## Calculated defect formation energy and maximum shift of a host atom for point defects in crystals that contain selenium

Here are calculated defect formation energy and maximum shift of a host atom for 8 point defects in crystals that contain selenium. The calculations were done with PBEsol in the unnamed code.

\begin{tabular}{lrrrr}
\hline
crystal & crystal structure & defect & defect formation energy (eV) & max. shift of a host atom (Å) \\
\hline
Bi5SbTe8Se & – & Se-on-Te antisite (site 2 of 8), sheet, cell of 30 atoms & -0.13 & 0.1 \\
ThGeSe & I4/mmm & Ge-on-Se antisite, cell of 30 atoms & 2.91 & 0.1 \\
SnPbSe2 & R-3m & Se vacancy, cell of 27 atoms & 2.14 & 0.1 \\
MoSeO & P2\_13 & Mo-on-Se antisite, cell of 24 atoms & 2.29 & 0.3 \\
MgZn5Te3Se3 & P3m1 & Mg-on-Te antisite (next to 3 Mg and 1 Zn), cell of 36 atoms & 3.63 & 0.3 \\
TaNb3Se8 & P2/m & Se vacancy (site 4 of 4), cell of 23 atoms & 3.06 & 0.4 \\
GaCuHg2Se4 & I-42m & Se vacancy, cell of 31 atoms & 2.06 & 0.8 \\
CeYAg2Se4 & C2/m & Se vacancy (next to 3 Ag, 1 Ce and 2 Y), cell of 31 atoms & 1.95 & 1.4 \\
\hline
\end{tabular}

I see no clear relation between maximum shift of a host atom and defect formation energy in this table. I treat the defects as neutral, with energies given for atoms exchanged with the pure elements.